Mean nearest-neighbour distance, lattice parameter c and density, calculated with rev-vdW-DF2 in Quantum ESPRESSO, for 6 crystals of space group R32. Values are below.

```
crystal  mean nearest-neighbour distance (Å)    c (Å)  density (g/cm³)
B3AsN2                                1.5556  28.3158              2.8
B3PN2                                 1.5350  26.4252              2.0
B3SbN2                                1.5930  31.4905              3.4
B6AsN5                                1.5153  19.9249              2.8
B6SbN5                                1.5476  20.0612              3.3
InBN2                                 1.6281  20.3857              5.0
```

Trend: larger mean nearest-neighbour distance, higher density. It holds for most rows, not all. B3AsN2 is an exception with respect to B6SbN5. Its mean nearest-neighbour distance is larger (1.5556 Å against 1.5476 Å), but its density is lower (2.8 g/cm³ against 3.3 g/cm³). Series with one element swapped down its group: B3PN2 1.5350 Å, B3AsN2 1.5556 Å, B3SbN2 1.5930 Å. Each step raises mean nearest-neighbour distance.